# Computed minimum direct gap and effective electron mass for crystals of space group Pm

For this table we took 6 crystals of space group Pm and ran vdW-DF-C09 calculations in SIESTA 5.4.2 to get their minimum direct gap and effective electron mass. We did not relax the structures in these runs. That had been done beforehand with PBEsol. The mean atomic mass column came from the formulas, not from the calculations.

```
crystal,mean atomic mass (u),minimum direct gap (eV),electron mass (mₑ)
Ga5In3N8,50.32,0.8,0.1
Ga5In3P8,58.80,1.1,0.1
TaNbSb2O10,48.38,1.4,0.4
Ga3AlN4,36.52,2.5,0.2
ZrSi5N8,24.55,2.7,1.2
Si5GeN8,23.22,4.2,0.5
```

- Of all the crystals, Si5GeN8 had the largest minimum direct gap, 4.2 eV, and Ga5In3N8 had the smallest minimum direct gap, 0.8 eV.
- As a tendency rather than a strict rule, the crystals with the higher mean atomic masses had the smaller minimum direct gaps.
- An exception we marked was Ga5In3P8. Its mean atomic mass of 58.80 u was higher than the 50.32 u of Ga5In3N8, but its minimum direct gap of 1.1 eV came out larger than the 0.8 eV of Ga5In3N8.
- We grouped together the 3 crystals that contain gallium. Their minimum direct gap averaged 1.5 eV, while the other crystals averaged 2.8 eV.